The density and mean nearest-neighbour distance shown here for 12 crystals that contain oxygen come from SevenNet-l3i5 calculations run in SevenNet 0.13.0. Mean atomic masses in the table follow from the formulas and are not results of the calculations.

```
crystal     structure  density (g/cm³)  mean atomic mass (u)  mean nearest-neighbour distance (Å)
Ba2SrZr3O9       Cmm2            5.673                  52.0                                 2.26
Ca3GeO          Pm-3m            3.257                  41.8                                 2.57
BaAl2Si2O8        P-3            3.172                  28.9                                 1.74
HfNbNO3          P2_1            8.007                  55.6                                 2.03
Fe2SiO4        spinel            4.673                  29.1                                 1.81
Ba2CaZr3O9       Amm2            5.346                  48.8                                 2.21
InAuO          P4/mmm           10.675                 109.3                                 2.34
Sr2PtSO6         C2/m            5.715                  49.8                                 1.90
Ba2TaInO6       Fm-3m            7.473                  66.6                                 2.22
CaPtB2O6          R-3            5.303                  35.3                                 1.55
Zr2GeSnO8        Immm            5.663                  41.8                                 2.00
Ba2NbBiO6        I4/m            6.844                  67.3                                 2.22
```

Of all entries, Ca3GeO has the largest mean nearest-neighbour distance, at 2.57 Å, and CaPtB2O6 the smallest, at 1.55 Å. The table shows a tendency for a higher mean atomic mass to go along with a larger mean nearest-neighbour distance. HfNbNO3 and Ca3GeO go against this tendency. The mean atomic mass of HfNbNO3 is higher (55.6 u against 41.8 u), but its mean nearest-neighbour distance is smaller (2.03 Å against 2.57 Å). Some of these crystals exist only on paper, and calculations like these cannot show whether all of them can be made.